**Band gap, density and mean nearest-neighbour distance across crystals that contain carbon**

Below you'll find 8 crystals that contain carbon with their band gap, density and mean nearest-neighbour distance. These are calculated values. The method was rVV10, run in the unnamed code.

\begin{tabular}{lrrr}
\hline
crystal & band gap (eV) & density (g/cm³) & mean nearest-neighbour distance (Å) \\
\hline
InAuB2C2 (P-3m1) & 0.0 & 7.648 & 2.0067 \\
SiSn3C2 (P3m1) & 0.0 & 5.709 & 2.1554 \\
TaSi4Ge2C3 (P3m1) & 0.0 & 5.356 & 2.1015 \\
H12C20S (P-1) & 0.8 & 1.417 & 1.1827 \\
H2C7S6 (P-1) & 1.0 & 2.034 & 1.4485 \\
RuC3Br2O3 (C2/m) & 2.0 & 3.303 & 1.5580 \\
H27C17S (P-1) & 2.5 & 1.214 & 1.1352 \\
H6C8S (P2\_1) & 2.6 & 1.454 & 1.2082 \\
\hline
\end{tabular}

- Band gap and density mostly move in opposite directions. Where the band gap is larger, the density is usually lower.
- RuC3Br2O3 and H12C20S go against this. RuC3Br2O3 has the larger band gap, 2.0 eV against 0.8 eV. Yet its density is higher, 3.303 g/cm³ against 1.417 g/cm³.
- For the 4 crystals that contain sulfur, I get a mean band gap of 1.7 eV. The remaining ones give 0.5 eV.